### Results for films with (100) faces that contain oxygen: surface energy and mean nearest-neighbour distance

The table below lists surface energy and mean nearest-neighbour distance for 12 films with (100) faces that contain oxygen, all calculated with rigid-ion Morse in LAMMPS.

| crystal | crystal structure | film | surface energy (J/m²) | mean nearest-neighbour distance (Å) |
|---|---|---|---|---|
| TiSnO4(100) | Pmn2_1 | 9.2 Å | 2.2 | 1.900 |
| Mg3Zn2O5(100) | C2/m | 17.1 Å | 2.8 | 2.032 |
| ZrTiO4(100) | C2/m | 5.1 Å | 1.6 | 1.964 |
| ZrO2(100) | C2/m | 19.0 Å | 1.5 | 2.047 |
| ZnGeO3(100) | Pnma | 10.1 Å | 1.7 | 1.864 |
| GeO2(100) | rutile | 13.3 Å | 2.1 | 1.844 |
| SnSiO4(100) | P-42_1m | 6.8 Å | 1.6 | 1.699 |
| SiGeO4(100) | Cmmm | 15.3 Å | 2.0 | 1.788 |
| MgZn2O3(100) | C2/m | 13.4 Å | 2.0 | 2.053 |
| MgZnO2(100) | Pmn2_1 | 9.8 Å | 1.3 | 1.944 |
| SnO2(100) | Pbcn | 7.1 Å | 2.6 | 1.974 |
| Al2O3(100) | Pbcn | 7.1 Å | 2.6 | 1.784 |

MgZn2O3(100) comes out on top for mean nearest-neighbour distance with 2.053 Å, while SnSiO4(100) sits at the bottom with 1.699 Å. We could not find any clear link between mean nearest-neighbour distance and surface energy in these results. Close mean nearest-neighbour distance values do not guarantee close surface energy values. SiGeO4(100) and Al2O3(100) sit at 1.788 Å and 1.784 Å for mean nearest-neighbour distance, but at 2.0 J/m² and 2.6 J/m² for surface energy.